**Crystals that contain zinc: density and volume per atom**

This table holds calculated density and volume per atom for 9 crystals that contain zinc. The method was PET-OMat-S, and the program UPET 0.3.1. Unlike the other columns, the mean atomic mass was not calculated but derived from the formula.

| crystal | structure | mean atomic mass (u) | density (g/cm³) | volume per atom (Å³) |
|---|---|---|---|---|
| BaZn4Pb7S12 | Pm | 93 | 6.2 | 25.00 |
| ZnSe | P6_222 | 72 | 5.6 | 21.27 |
| NbV2Zn | Ama2 | 65 | 7.2 | 14.96 |
| CaZn5 | P6/mmm | 61 | 5.7 | 17.88 |
| Zn5CdS6 | P31m | 53 | 4.1 | 21.11 |
| Zn3SO2 | Cmc2_1 | 43 | 4.9 | 14.59 |
| Mg4ZnSe2S3 | Imm2 | 42 | 2.9 | 23.93 |
| ZnF2 | fluorite | 34 | 5.2 | 10.94 |
| Mg2ZnO3 | Immm | 27 | 4.6 | 9.83 |

The data show that a larger volume per atom is usually found alongside a higher mean atomic mass. Compared with Mg4ZnSe2S3, NbV2Zn has a higher mean atomic mass, 65 u against 42 u. Its volume per atom, however, is smaller: 14.96 Å³ against 23.93 Å³.